This table covers 9 sheets that contain cadmium. For each crystal it gives the effective electron mass and band gap. The values come from calculations with PBE+D3(BJ) in VASP 6.6.1.

```
crystal              form  electron mass (mₑ)  band gap (eV)
ZnCd3Se4         3 layers                0.18          1.162
Cd2SbPS6         2 layers                0.21          1.286
CdSnS2       single layer                0.29          0.909
CdH2O2           2 layers                0.34          1.987
CdCl2            3 layers                0.39          3.648
MgCd2Cl6         3 layers                0.41          3.865
CdI2             2 layers                0.46          2.341
ZnCd2Cl6     single layer                0.46          4.035
Cd3HgBr3Cl5      2 layers                0.56          2.549
```

The effective electron mass ranges from 0.18 mₑ for ZnCd3Se4 to 0.56 mₑ for Cd3HgBr3Cl5. The effective electron mass and the band gap tend to rise together. There may be exceptions. The tendency does not hold for CdI2 and CdCl2. The effective electron mass of CdI2 is 0.46 mₑ, that of CdCl2 is 0.39 mₑ. The band gap of CdI2 is 2.341 eV, that of CdCl2 is 3.648 eV, so it is smaller for CdI2. Group the crystals by whether they contain chlorine. There are 4 that do, with a mean effective electron mass of 0.46 mₑ. The others have a mean effective electron mass of 0.30 mₑ.